What follows are the calculated formation energy and density of 8 crystals that contain barium. The method was PBE, and the program was VASP 6.6.1.

| crystal | formation energy (eV/atom) | density (g/cm³) |
|---|---|---|
| Ba2TiSnSe6 (Pmm2) | -1.166 | 4.868 |
| Ba4Zn2BiSb3 (Cm) | -0.840 | 5.587 |
| Ba2VAlO6 (P4/mmm) | -2.680 | 5.982 |
| BaNi2AsP (Cmme) | -0.725 | 6.107 |
| Ba2SrNb3O9 (P-3m1) | -2.853 | 6.274 |
| Ba2GdSbO6 (Fm-3m) | -2.647 | 6.835 |
| BaSrHfNbO6 (P4_2/mmc) | -3.100 | 6.996 |
| Ba2SrHf2TiO9 (Cmmm) | -3.304 | 7.230 |

The formation energy is highest for BaNi2AsP (-0.725 eV/atom) and lowest for Ba2SrHf2TiO9 (-3.304 eV/atom). Look down the table, and a pattern appears. A higher density generally goes with a lower formation energy. Compare BaNi2AsP with Ba2TiSnSe6. The density is 6.107 g/cm³ for BaNi2AsP and 4.868 g/cm³ for Ba2TiSnSe6. The formation energy is -0.725 eV/atom for BaNi2AsP and -1.166 eV/atom for Ba2TiSnSe6. So BaNi2AsP has the higher density but the higher formation energy. The 5 crystals that contain oxygen have a mean formation energy of -2.917 eV/atom. The others average -0.910 eV/atom.